Calculated mean nearest-neighbour distance and band gap for crystals that contain magnesium

For 8 crystals that contain magnesium, WC calculations in SIESTA yield the mean nearest-neighbour distance and band gap shown in the table. We take the mean atomic mass from the formula. It is not a calculation result.

```
crystal	mean atomic mass (u)	mean nearest-neighbour distance (Å)	band gap (eV)
MgAg3 (Cu3Au type)	87	2.9005	0.000
MgAlSbTe (R3m)	75	2.7164	1.371
Mg3ZnO4 (Pmmm)	25	2.1143	2.971
Mg3SeS2 (Cmcm)	36	2.6178	3.033
KMgF3 (cubic perovskite)	24	2.1734	7.004
Mg3Sn2As2O2 (I4/mmm)	55	2.4625	0.000
Mg3HgTe4 (P-43m)	98	2.8056	1.366
MgAg2 (cubic Laves)	80	2.8798	0.000
```

In general, where the mean atomic mass is higher, the mean nearest-neighbour distance is larger too. Mg3ZnO4 and KMgF3 go the other way. Mg3ZnO4 has the higher mean atomic mass, 25 u against 24 u, and still its mean nearest-neighbour distance is smaller, 2.1143 Å against 2.1734 Å. At 2.9005 Å, the mean nearest-neighbour distance of MgAg3 is the largest in the set. Mg3ZnO4 has the smallest, 2.1143 Å.